The table below lists the mean nearest-neighbour distance, work function and density of states near the Fermi level of 9 films that contain titanium, all calculated with PBE in VASP.

```
crystal	crystal structure	film	mean nearest-neighbour distance (Å)	work function (eV)	DOS within 0.2 eV of the Fermi level (states/eV per atom)
TiPt(100)	Pmma	11.6 Å	2.693	4.21	1.2
ZrTiSi4(010)	Amm2	3.6 Å	2.434	4.52	1.0
TiMoCS(11-20)	P-6m2	4.8 Å	2.155	4.45	0.8
Ti3AlSi2(100)	–	10 Å, Al at the surface	2.491	3.36	0.7
TiNbC2(10-10)	R-3m	5.4 Å	2.020	4.01	0.6
Zr2TiN3(10-10)	P-3m1	8.3 Å	2.098	3.64	0.6
ZrTi2N3(10-10)	P-3m1	8.0 Å	2.034	4.02	0.5
HfTi3N4(010)	C2/m	6.1 Å	2.023	3.26	0.5
Hf2TiC3(10-10)	P-3m1	11.2 Å	2.155	3.59	0.5
```

The mean nearest-neighbour distance and the density of states near the Fermi level mostly rise together here, with a few crystals out of step. An exception to watch for is Hf2TiC3(10-10). Its mean nearest-neighbour distance of 2.155 Å is above the 2.020 Å of TiNbC2(10-10), and still its density of states near the Fermi level (0.5 states/eV per atom) is lower than that of TiNbC2(10-10) (0.6 states/eV per atom). The 3 crystals that contain nitrogen have a mean density of states near the Fermi level of 0.5 states/eV per atom. The others average 0.8 states/eV per atom.